For 12 crystals of space group I-4m2, the table gives the maximum atomic spin moment and formation energy. The calculations used PBE+U as implemented in VASP 6.6.1.

| crystal | max. spin moment of an atom (μB) | formation energy (eV/atom) |
|---|---|---|
| Na4MnF7 | 3.83 | −2.87 |
| LuV2SbO8 | 0.00 | −2.63 |
| Ba4Co6WO16 | 2.92 | −2.05 |
| Fe5HgO8 | 4.29 | −1.50 |
| V4MnFeO8 | 4.57 | −2.35 |
| Gd2AlAu7P3 | 6.92 | −0.44 |
| TiFe4SnO8 | 3.73 | −2.06 |
| MgV4FeO8 | 3.72 | −2.50 |
| LaV2SbO8 | 0.00 | −2.63 |
| La2Ti3CoO10 | 2.75 | −3.38 |
| Mn4SiSnO8 | 4.59 | −2.24 |
| Gd2AlNi7P3 | 6.88 | −0.84 |

The mean maximum atomic spin moment is 2.95 μB over the 9 crystals that contain oxygen and 5.88 μB over the remaining ones. The maximum atomic spin moment and the formation energy tend to rise together. Na4MnF7 and Ba4Co6WO16 go against this tendency. The maximum atomic spin moment of Na4MnF7 is larger (3.83 μB against 2.92 μB), yet its formation energy is lower (−2.87 eV/atom against −2.05 eV/atom).

Whether every crystal here can be made is not shown by calculations of this kind. Some of them exist only on paper.